# Crystals of space group Pm: formation energy and volume per atom

The table lists formation energy and volume per atom for 8 crystals of space group Pm, calculated with LDA in CP2K.

| crystal | formation energy (eV/atom) | volume per atom (Å³) |
|---|---|---|
| CdCoSb2S2 | -0.276 | 20.027 |
| SiGe8Sn6C5 | 0.690 | 19.042 |
| Zr3Si3N8 | -1.463 | 13.211 |
| Al4TeSeS2 | -0.672 | 24.989 |
| Si3Ge2CN8 | -0.765 | 10.031 |
| Si3Ge2SnC2 | 0.254 | 15.069 |
| ScAlGaInAs4 | -0.423 | 24.738 |
| Al2NiCu4Ag | -0.201 | 12.188 |

No crystal here exceeds the volume per atom of Al4TeSeS2, which is 24.989 Å³, and none falls below that of Si3Ge2CN8, which is 10.031 Å³. We see no clear relation between the formation energy and the volume per atom here.